Below are Poisson's ratio and density for 10 crystals that contain vanadium. They come from calculations with SevenNet-l3i5, carried out in SevenNet 0.13.0.

```
crystal	Poisson's ratio	density (g/cm³)
NbVW2 (Cm)	0.40	13.318
VWN (R3m)	0.43	12.028
VCo2PtSi2 (P2_1/m)	0.37	9.447
V6FePt (Pm-3)	0.38	8.802
V6FeAu (Pm-3)	0.37	8.551
VMn2 (P6_3/mmc)	0.35	7.668
VMoN2 (Pmm2)	0.33	7.656
V2CoNiSiGe (I2_12_12_1)	0.41	6.389
Nb2VB6 (R-3m)	0.28	6.209
TiVCN (P4/mmm)	0.28	5.539
```

NbVW2 has the highest density here, at 13.318 g/cm³, and TiVCN the lowest, at 5.539 g/cm³. There is a tendency for Poisson's ratio and density to go up together, with some exceptions. Compare V2CoNiSiGe and VCo2PtSi2: Poisson's ratio 0.41 and 0.37, density 6.389 g/cm³ and 9.447 g/cm³. Here the crystal with the higher Poisson's ratio has the lower density, against the trend.